Below are the work function and surface energy for 17 films with (010) faces. All values come from PBE calculations that I ran in VASP.

| crystal | crystal structure | film | work function (eV) | surface energy (J/m²) |
|---|---|---|---|---|
| Ba2Ge(010) | Pnma | 5.5 Å | 2.030 | 0.3 |
| Hf2Ti2CN(010) | Cmmm | 7.6 Å | 3.445 | 2.4 |
| Zr2SiGe(010) | P2_1/m | 7.7 Å | 3.530 | 1.6 |
| HfTa2V2C5(010) | Imm2 | 6.6 Å | 3.658 | 1.4 |
| InSn(010) | C2/m | 8.5 Å | 3.759 | 0.3 |
| Zr3Ti2C5(010) | C2/m | 9.2 Å | 4.002 | 1.5 |
| TaAl(010) | Cmmm | 14.8 Å | 4.077 | 2.0 |
| VSi(010) | Amm2 | 7.5 Å | 4.091 | 2.1 |
| In2Ni3Sb2(010) | Cm | 4.1 Å | 4.238 | 0.9 |
| CoNiB(010) | Ima2 | 7.5 Å | 4.280 | 2.7 |
| WSiGe(010) | Fmm2 | 7.0 Å | 4.353 | 1.8 |
| CuPtSn2(010) | Pnnm | 10.7 Å | 4.360 | 0.8 |
| Al2CoCu(010) | Pmc2_1 | 5.1 Å | 4.484 | 1.6 |
| InAs(010) | rock salt | 8.2 Å | 4.750 | 0.4 |
| TaW(010) | Cmmm | 11.6 Å | 4.781 | 2.7 |
| ZrHf2TiO8(010) | Cmm2 | 3.4 Å | 5.673 | 1.9 |
| ZrHfO4(010) | Cmmm | 3.5 Å | 5.702 | 1.8 |

I find the largest work function for ZrHfO4(010), 5.702 eV, and the smallest work function for Ba2Ge(010), 2.030 eV. Knowing the surface energy of a crystal in this set tells me little about its work function. Taking only the 3 crystals that contain germanium, I get a mean work function of 3.304 eV, compared with 4.379 eV for all other entries.